I calculated density and mean nearest-neighbour distance for 12 crystals that contain silver with PBEsol, using Quantum ESPRESSO. The results are collected in the table below. The column with the mean atomic mass comes from the formulas, not from the calculations.

| crystal | structure | density (g/cm³) | mean nearest-neighbour distance (Å) | mean atomic mass (u) |
|---|---|---|---|---|
| AgPtW6 | Pm-3 | 18.706 | 2.56 | 175.7 |
| Ag3Pt | Cu3Au type | 13.350 | 2.84 | 129.7 |
| Ag3Sn | P6_3/mmc | 10.184 | 2.91 | 110.6 |
| Cu2AgPt | R-3m | 13.014 | 2.64 | 107.5 |
| AgAs | NiAs type | 7.796 | 2.71 | 91.4 |
| ZrAgGe2 | P4/nmm | 8.155 | 2.74 | 86.1 |
| InAg3S2 | Ibam | 5.751 | 2.44 | 83.8 |
| Mg3CdAg4 | Im-3m | 7.209 | 2.85 | 77.1 |
| Ag2GeS3 | Cmc2_1 | 4.932 | 2.30 | 64.1 |
| KTa2AgO6 | R32 | 8.106 | 2.11 | 60.5 |
| Al3Ag | P-6m2 | 4.803 | 2.80 | 47.2 |
| Na3AgO | Pm-3m | 3.285 | 2.49 | 38.6 |

- As a rule, the density is higher where the mean atomic mass is higher, though not in every case.
- This does not hold for InAg3S2 and KTa2AgO6. Although InAg3S2 has the higher mean atomic mass (83.8 u against 60.5 u), its density of 5.751 g/cm³ is lower than that of KTa2AgO6, 8.106 g/cm³.
- I find InAg3S2 less dense than KTa2AgO6 despite its heavier atoms. The volume per atom explains it: 24.2 Å³ against 12.4 Å³. Density is mean atomic mass over volume per atom, so the larger volume of InAg3S2 more than offsets its heavier atoms.
- The largest value of density in this set, 18.706 g/cm³, is that of AgPtW6. The smallest, 3.285 g/cm³, is that of Na3AgO.